Point defects in crystals that contain bismuth: calculated maximum gap near the Fermi level, defect formation energy and outward shift of the neighbours

The table below collects the maximum gap near the Fermi level, defect formation energy and outward shift of the neighbours of 9 point defects in crystals that contain bismuth, all of which were calculated at the PBEsol level with the unnamed code.

<table>
<tr><th>crystal</th><th>crystal structure</th><th>defect</th><th>max. gap near the Fermi level (eV)</th><th>defect formation energy (eV)</th><th>mean outward shift of neighbours (Å)</th></tr>
<tr><td>Bi5SbTe9</td><td>–</td><td>Te vacancy (site 7 of 9), sheet, cell of 29 atoms</td><td>0.6</td><td>1.32</td><td>-0.107</td></tr>
<tr><td>SrAgBiSe3</td><td>P2_1/m</td><td>Se vacancy (next to 1 Ag, 2 Bi and 3 Sr), cell of 23 atoms</td><td>1.0</td><td>1.89</td><td>-0.090</td></tr>
<tr><td>GeBi2Te4</td><td>–</td><td>Bi vacancy (site 1 of 2), sheet, cell of 27 atoms</td><td>0.6</td><td>1.53</td><td>-0.063</td></tr>
<tr><td>Bi5SbTe8Se</td><td>–</td><td>Se-on-Te antisite (site 2 of 8), sheet, cell of 30 atoms</td><td>0.7</td><td>-0.13</td><td>-0.042</td></tr>
<tr><td>GeSnBi4Te4Se4</td><td>–</td><td>Sn-on-Bi antisite (site 2 of 4), sheet, cell of 28 atoms</td><td>0.2</td><td>-0.10</td><td>-0.007</td></tr>
<tr><td>ZrAg3Bi3S8</td><td>R-3m</td><td>Ag-on-S antisite (5-fold site), cell of 30 atoms</td><td>0.5</td><td>2.13</td><td>-0.006</td></tr>
<tr><td>CaZnBiF</td><td>P4/nmm</td><td>Ca-on-Zn antisite, cell of 32 atoms</td><td>0.3</td><td>-0.80</td><td>0.110</td></tr>
<tr><td>ScAlBi2O6</td><td>R3</td><td>Al vacancy, cell of 39 atoms</td><td>2.2</td><td>10.58</td><td>0.243</td></tr>
<tr><td>GeBi2O5</td><td>Cmc2_1</td><td>Bi vacancy, cell of 31 atoms</td><td>1.9</td><td>6.73</td><td>0.375</td></tr>
</table>

The largest maximum gap near the Fermi level in the set belongs to the Al vacancy in ScAlBi2O6 (2.2 eV), and the smallest to the Sn-on-Bi antisite in GeSnBi4Te4Se4 (0.2 eV). The data suggest that the defect formation energy is generally higher in crystals whose maximum gap near the Fermi level is larger. One pair that goes against it is the Se-on-Te antisite in Bi5SbTe8Se and the Ag-on-S antisite in ZrAg3Bi3S8. Although the Se-on-Te antisite in Bi5SbTe8Se has the larger maximum gap near the Fermi level, 0.7 eV compared with 0.5 eV, its defect formation energy of -0.13 eV is lower than the 2.13 eV of the Ag-on-S antisite in ZrAg3Bi3S8. For the 4 crystals that contain tellurium, the mean maximum gap near the Fermi level comes to 0.5 eV, and for the remaining crystals to 1.2 eV.

The energies of the defects, all of which are neutral, are given for the exchange of atoms with the pure elements.